# The lattice parameter c, lattice parameter b and band gap of crystals of space group P2/m that contain germanium

The lattice parameter c, lattice parameter b and band gap of 8 crystals of space group P2/m that contain germanium were computed with PBEsol. SIESTA was used for all runs, and the table shows the results.

```
crystal     c (Å)   b (Å)  band gap (eV)
Cd3Ni4Ge3  7.3861  4.0452          0.000
Ti4Si3Ge   7.5605  3.6215          0.000
Hf4Si3Ge   7.5651  3.8769          0.000
Zr4Si3Ge   7.6091  3.9161          0.000
Si2GeSnO8  8.8684  2.9016          1.965
HfSi2GeO8  8.8797  2.8854          1.809
Ti3GeO8    9.1405  2.9350          1.507
Zr2GeSnO8  9.5485  3.1742          1.471
```

In general, a larger lattice parameter b goes with a smaller band gap. Si2GeSnO8 and HfSi2GeO8 go against this. Si2GeSnO8 has a larger lattice parameter b (2.9016 Å against 2.8854 Å), yet its band gap is larger (1.965 eV against 1.809 eV). Of the crystals in the table, 4 contain oxygen. They average 1.688 eV in band gap. The remaining crystals average 0.000 eV. The calculations give no answer on whether all these crystals can be made. Some of them are only hypothetical.